# Computed surface energy and mean nearest-neighbour distance for a set of films that contain indium

We collect here the surface energy and mean nearest-neighbour distance of 16 films that contain indium. Each value was computed with MACE-MPA-0+D3(BJ) using MACE.

<table>
<tr><th>crystal</th><th>crystal structure</th><th>film</th><th>surface energy (J/m²)</th><th>mean nearest-neighbour distance (Å)</th></tr>
<tr><td>In2Ag3BiO6(010)</td><td>C2/m</td><td>15.3 Å</td><td>0.947</td><td>2.1240</td></tr>
<tr><td>In2AsP(11-20)</td><td>R3m</td><td>8.6 Å</td><td>0.687</td><td>2.5550</td></tr>
<tr><td>InSb(110)</td><td>zinc blende</td><td>9.4 Å</td><td>0.568</td><td>2.8200</td></tr>
<tr><td>AlInCu2O4(010)</td><td>C2/m</td><td>7.6 Å</td><td>1.112</td><td>1.8829</td></tr>
<tr><td>AlIn2Cu3O6(100)</td><td>C2/m</td><td>10.1 Å</td><td>1.505</td><td>1.9034</td></tr>
<tr><td>Al3GaIn2N6(10-10)</td><td>P31m</td><td>4.9 Å</td><td>2.001</td><td>1.8959</td></tr>
<tr><td>AlInAs2(11-20)</td><td>P3m1</td><td>10.4 Å</td><td>0.672</td><td>2.4954</td></tr>
<tr><td>Al3InSb3As(11-20)</td><td>R3m</td><td>4.3 Å</td><td>0.795</td><td>2.6457</td></tr>
<tr><td>InS(001)</td><td>Pnnm</td><td>7.9 Å</td><td>0.505</td><td>2.5551</td></tr>
<tr><td>AlGaInAs3(11-20)</td><td>P3m1</td><td>6.3 Å</td><td>0.756</td><td>2.4689</td></tr>
<tr><td>ScInN2(11-20)</td><td>P3m1</td><td>5.3 Å</td><td>1.680</td><td>2.0455</td></tr>
<tr><td>GaInSb2(11-20)</td><td>R3m</td><td>9.1 Å</td><td>0.578</td><td>2.6947</td></tr>
<tr><td>Sc4InN5(100)</td><td>C2/m</td><td>13.8 Å</td><td>3.431</td><td>2.1383</td></tr>
<tr><td>InP(110)</td><td>zinc blende</td><td>10.5 Å</td><td>0.780</td><td>2.5288</td></tr>
<tr><td>In3SbAsP(100)</td><td>Imm2</td><td>10.9 Å</td><td>0.643</td><td>2.6181</td></tr>
<tr><td>YScInN3(11-20)</td><td>P3m1</td><td>6.6 Å</td><td>2.136</td><td>2.1532</td></tr>
</table>

In most cases, a higher surface energy goes with a smaller mean nearest-neighbour distance. One exception concerns Sc4InN5(100) and AlInCu2O4(010). Of the two, Sc4InN5(100) has the higher surface energy, at 3.431 J/m² compared with 1.112 J/m². Its mean nearest-neighbour distance of 2.1383 Å is nevertheless larger than the 1.8829 Å found for AlInCu2O4(010). At 3.431 J/m², the surface energy of Sc4InN5(100) is the highest in the set. At 0.505 J/m², that of InS(001) is the lowest.